# Distance to the site's neighbours and change in volume per atom in point defects in crystals that contain tantalum

Below are 12 point defects in crystals that contain tantalum. For each, the distance to the site's neighbours and change in volume per atom are given. The values come from PBEsol calculations in the unnamed code.

```
crystal    crystal structure                      defect  mean distance to neighbours (Å)  change in volume (%)
Ta2O5                   Pmmn                      25% Ce                            2.237                 8.769
Ta2CN                 Cmc2_1   S-doped, cell of 32 atoms                            2.365                 2.554
Ta5Si3                I4/mcm  In-doped, cell of 32 atoms                            2.842                 1.594
TaB2                  P6/mmm  Hf-doped, cell of 24 atoms                            2.439                 0.818
Ta2NbW5                 P2/m                      25% Hf                            2.797                 0.808
TaSi4C5                 P3m1  Sb-doped, cell of 40 atoms                            2.150                 0.588
Ta2GaC              P6_3/mmc  Zn-doped, cell of 32 atoms                            2.948                 0.055
TaNb3Al12               P2/m  Ga-doped, cell of 32 atoms                            2.814                -0.025
Li2TaNbO6                 R3  Ti-doped, cell of 40 atoms                            1.972                -0.455
TaC                rock salt  Re-doped, cell of 32 atoms                            2.208                -0.633
Ta2Nb4C3                  Cm   W-doped, cell of 27 atoms                            2.140                -0.706
Ta                       bcc  Ni-doped, cell of 32 atoms                            2.782                -1.224
```

- The largest distance to the site's neighbours belongs to Zn-doped Ta2GaC, at 2.948 Å. The smallest distance to the site's neighbours belongs to Ti-doped Li2TaNbO6, at 1.972 Å.
- No consistent relation between the distance to the site's neighbours and the change in volume per atom appears in this set.
- A close distance to the site's neighbours does not imply a close change in volume per atom. For Ta2O5 with 25% Ce the values are 2.237 Å and 8.769 %. For Re-doped TaC they are 2.208 Å and -0.633 %.